Computed formation energy, density and volume per atom of crystals that contain copper

Below you will find 15 crystals that contain copper with their formation energy, density and volume per atom, all of them computed with PBE in SIESTA.

```
crystal      structure  formation energy (eV/atom)  density (g/cm³)  volume per atom (Å³)
GaInCu2O4        P-3m1                     -1.1474             6.01                  13.0
NiCuIr2         I4/mmm                      0.1580            16.14                  13.0
GaCuF4            Cmmm                     -2.0373             4.40                  13.2
AlCu2Pt           R-3m                     -0.4842            10.85                  13.4
Al2CuRh         P4/mmm                     -0.6232             6.75                  13.6
Cu2PtRh          I-4m2                     -0.0078            12.96                  13.6
Zn4Cu2AuPt        Pmmm                     -0.2618            11.42                  14.2
BaSrCu2O4         Amm2                     -1.8047             5.43                  15.9
Cu3Ag2Au          Fmm2                      0.2892            10.31                  16.2
Li2CuSb          F-43m                     -0.4106             5.10                  16.2
CuPd5Sn2          Pmm2                     -0.4307            10.63                  16.3
InCu2Au2Sb        I4mm                     -0.0361            11.05                  19.0
LaCuSbO         P4/nmm                     -1.6582             6.76                  20.9
LiCu2Ag2Cl5         Cm                     -0.8157             4.01                  21.8
Cu2HgSiTe4       I-42m                     -0.0523             6.04                  29.8
```

On the whole, the density tends to be higher where the formation energy is higher. Li2CuSb and LaCuSbO go against this. The formation energy of Li2CuSb is higher (-0.4106 eV/atom against -1.6582 eV/atom), but its density is lower than that of LaCuSbO (5.10 g/cm³ against 6.76 g/cm³).